## Volume per atom, density of states near the Fermi level and formation energy of crystals of space group R-3m

I ran PBE calculations in VASP 6.6.1 for 8 crystals of space group R-3m and collected their volume per atom, density of states near the Fermi level and formation energy in the table below.

```
crystal	volume per atom (Å³)	DOS within 0.2 eV of the Fermi level (states/eV per atom)	formation energy (eV/atom)
Al4Sn	19.280	0.440	0.1322
Al5Ni2	14.277	0.426	-0.2684
Al7Ag	16.632	0.386	-0.0173
Li2NiAg4Pt	15.559	0.362	-0.0974
NbSiO4	9.350	0.329	-1.9563
LiAu4	17.135	0.282	-0.1987
Hf3RuN4	11.140	0.237	-1.2194
Zn2SeS	17.974	0.217	-0.4307
```

The volume per atom ranges from 9.350 Å³ for NbSiO4 to 19.280 Å³ for Al4Sn. Crystals with a larger volume per atom tend to have a higher formation energy as well, though not in every case. One exception is Zn2SeS: its volume per atom is larger than that of Li2NiAg4Pt (17.974 Å³ against 15.559 Å³), yet its formation energy is lower (-0.4307 eV/atom against -0.0974 eV/atom).